## Crystals that contain aluminium and their band gaps

The band gaps given here for 14 crystals that contain aluminium are calculated values, obtained with LDA in Quantum ESPRESSO. Before the present calculations, all structures had been relaxed using rev-vdW-DF2. No calculation is involved in the mean atomic mass, which is given by the formula of each crystal.

| crystal | mean atomic mass (u) | band gap (eV) |
|---|---|---|
| AlBPN (P-6m2) | 20.69 | 0.00 |
| Al4GeC2 (R3m) | 29.23 | 0.00 |
| Al3B3PN5 (Amm2) | 17.87 | 0.00 |
| AlB2Sb3 (Cmcm) | 68.98 | 0.00 |
| AlGe2SbTe5 (P3m1) | 103.56 | 0.00 |
| AlBCO (P3m1) | 16.45 | 1.17 |
| AlN (P6_3/mmc) | 20.49 | 1.82 |
| AlIn2B3N6 (P-6) | 31.09 | 1.99 |
| Al3B5N8 (Imm2) | 15.44 | 2.27 |
| AlBN2 (Cmm2) | 16.45 | 2.27 |
| AlGa2BN4 (P3m1) | 29.16 | 2.47 |
| AlB2N3 (Cmcm) | 15.10 | 2.63 |
| AlB3N4 (Pmm2) | 14.43 | 2.86 |
| AlB5N6 (Amm2) | 13.76 | 2.91 |

In most cases, the band gap is smaller where the mean atomic mass is higher. The tendency is not followed by AlIn2B3N6 and Al3B3PN5. Although the mean atomic mass of AlIn2B3N6 is higher (31.09 u against 17.87 u), its band gap is larger than that of Al3B3PN5 (1.99 eV against 0.00 eV). A further exception is formed by AlGa2BN4 and AlBCO: AlGa2BN4 has the higher mean atomic mass of the two (29.16 u against 16.45 u), yet its band gap is larger than that of AlBCO (2.47 eV against 1.17 eV).